# Crystals that contain sodium: effective electron mass and band gap

Here we look at 16 crystals that contain sodium. For each one, optB88-vdW calculations in CP2K gave the effective electron mass and band gap shown in the table.

| crystal | electron mass (mₑ) | band gap (eV) |
|---|---|---|
| NaInSe2 (R-3m) | 0.10 | 0.86 |
| Na2PtC2 (P-3m1) | 0.14 | 0.34 |
| Na2SnPbI6 (P4/m) | 0.17 | 1.24 |
| Na3P (ReO3 type) | 0.18 | 0.40 |
| NaInO2 (R-3m) | 0.26 | 1.86 |
| Na2GaInS4 (I-4) | 0.27 | 2.00 |
| Na2O (antifluorite) | 0.33 | 2.03 |
| Na2YAuCl6 (Fm-3m) | 0.39 | 1.80 |
| Cs2NaInCl6 (Fm-3m) | 0.44 | 2.87 |
| CsKNaYCl6 (F-43m) | 0.44 | 5.04 |
| NaS (P6_3/mmc) | 0.45 | 1.10 |
| NaIO4 (I4_1/a) | 0.51 | 1.36 |
| K3NaTe2O8 (P-3m1) | 0.54 | 2.34 |
| CsNaYTlCl6 (F-43m) | 0.62 | 4.23 |
| Cs2NaLaCl6 (Fm-3m) | 1.78 | 5.12 |
| Cs2NaYCl6 (Fm-3m) | 2.08 | 5.09 |

Compare the band gap and effective electron mass columns: a larger band gap tends to go with a larger effective electron mass. One pair that goes against it is Na2GaInS4 (band gap 2.00 eV, effective electron mass 0.27 mₑ) and NaS (band gap 1.10 eV, effective electron mass 0.45 mₑ). Na2GaInS4 has the larger band gap, yet its effective electron mass is smaller. The effective electron mass ranges from 0.10 mₑ for NaInSe2 up to 2.08 mₑ for Cs2NaYCl6.